The table below holds the work function, maximum atomic spin moment and surface energy for 8 films that contain cobalt. All values are computed with PBEsol in Quantum ESPRESSO.

\begin{tabular}{lrrrrr}
\hline
crystal & crystal structure & film & work function (eV) & max. spin moment of an atom (μB) & surface energy (J/m²) \\
\hline
SrCo2P2(101) & I4/mmm & 10.6 Å & 4.449 & 0.0 & 1.307 \\
BeCoNiGe(110) & F-43m & 7.7 Å & 4.966 & 0.0 & 1.588 \\
Al2Co(11-20) & CdI2 type & 6.9 Å & 4.165 & 1.2 & 1.774 \\
Co5Ru(100) & C2/m & 18.3 Å & 5.155 & 1.9 & 2.624 \\
MnAlCo2(110) & Heusler & 4.0 Å & 4.795 & 2.5 & 2.657 \\
Fe5Co(010) & Cmmm & 6.0 Å & 5.003 & 2.7 & 2.878 \\
MnAl2Co(110) & P4/mmm & 7.9 Å & 4.800 & 2.8 & 2.312 \\
Fe2Co(100) & Fmmm & 4.2 Å & 3.974 & 2.9 & 2.986 \\
\hline
\end{tabular}

Most crystals with a higher surface energy also come out with a larger maximum atomic spin moment. MnAlCo2(110) has a higher surface energy than MnAl2Co(110) (2.657 J/m² against 2.312 J/m²), yet its maximum atomic spin moment is smaller (2.5 μB against 2.8 μB).